Calculated energy above the bulk and maximum atomic spin moment for sheets that contain chlorine

Below are the energy above the bulk and maximum atomic spin moment for 13 sheets that contain chlorine. All values were calculated with PBE+D3(BJ) using GPAW.

| crystal | form | energy above the bulk (J/m²) | max. spin moment of an atom (μB) |
|---|---|---|---|
| Ca2FeClO3 | 2 layers | 0.5 | 3.40 |
| Fe2AsCl | 3 layers | 0.4 | 2.34 |
| ScCuAsCl | single layer | 0.4 | 0.25 |
| MnZnPCl | 2 layers | 0.3 | 4.14 |
| V2BrClO2 | single layer | 0.3 | 1.85 |
| VBrClO | 2 layers | 0.3 | 1.05 |
| NiBrCl | single layer | 0.2 | 1.44 |
| TiRhCl6 | 2 layers | 0.2 | 0.47 |
| TiCl3 | single layer | 0.2 | 0.74 |
| VCl3 | single layer | 0.2 | 1.79 |
| TiNiCl6 | 2 layers | 0.2 | 1.45 |
| MnPbI2Cl2 | single layer | 0.2 | 4.33 |
| Li2ReCl6 | 2 layers | 0.2 | 2.20 |

The maximum atomic spin moment ranges from 0.25 μB for ScCuAsCl to 4.33 μB for MnPbI2Cl2. For these crystals, the energy above the bulk does not follow the maximum atomic spin moment in any clear way.